A table of maximum gap near the Fermi level, distance to the site's neighbours and change in volume per atom for point defects in crystals that contain antimony

The values in the following table, the maximum gap near the Fermi level, distance to the site's neighbours and change in volume per atom of 6 point defects in crystals that contain antimony, were obtained from PBE calculations in CP2K.

```
crystal   crystal structure                      defect  max. gap near the Fermi level (eV)  mean distance to neighbours (Å)  change in volume (%)
Li3Sb                 Fm-3m                    16.7% Pb                               0.233                           3.0103                17.041
In5SbP4               I-4m2                      20% Mg                               0.243                           2.5987                -0.968
Al4Sb3As               Amm2  Zn-doped, cell of 32 atoms                               0.271                           2.6355                -0.268
Al2SbAs               P-4m2   S-doped, cell of 32 atoms                               0.612                           2.5217                -0.296
PbSbS2Br               C2/m   P-doped, cell of 30 atoms                               0.827                           2.7832                -0.574
Al4SbAs3               Pmm2  Se-doped, cell of 32 atoms                               1.036                           2.5873                -1.455
```

Among these crystals, Li3Sb with 16.7% Pb has the smallest maximum gap near the Fermi level, 0.233 eV, and Se-doped Al4SbAs3 the largest, 1.036 eV. Crystals with a larger change in volume per atom tend to have a smaller maximum gap near the Fermi level. Not every pair fits, however. Compared with In5SbP4 with 20% Mg, S-doped Al2SbAs has the larger change in volume per atom, -0.296 % against -0.968 %, and still its maximum gap near the Fermi level of 0.612 eV is larger than the 0.243 eV of In5SbP4 with 20% Mg.